### Films with (001) faces: calculated mean nearest-neighbour distance and minimum direct gap

Below are 6 films with (001) faces. Their mean nearest-neighbour distance and minimum direct gap come from LDA calculations carried out in the unnamed plane-wave code.

```
crystal      crystal structure    film  mean nearest-neighbour distance (Å)  minimum direct gap (eV)
SiO2(001)               rutile   9.4 Å                                 1.70                    2.584
ZnBi(001)                 Pbca   4.1 Å                                 2.55                    0.807
LaYO3(001)                C2/m   5.7 Å                                 2.24                    3.475
Ga2O3(001)                C2/m  11.2 Å                                 1.83                    1.315
CaMoO4(001)             I4_1/a  13.8 Å                                 1.86                    3.301
TiO2(001)               rutile  11.7 Å                                 1.80                    2.365
```

The mean nearest-neighbour distance and the minimum direct gap vary here without a clear connection. Among these crystals, ZnBi(001) has the smallest minimum direct gap, 0.807 eV, while that of LaYO3(001) is largest, 3.475 eV. Ga2O3(001) and CaMoO4(001) show that a similar mean nearest-neighbour distance need not mean a similar minimum direct gap. The mean nearest-neighbour distances are 1.83 Å and 1.86 Å, the minimum direct gaps 1.315 eV and 3.301 eV.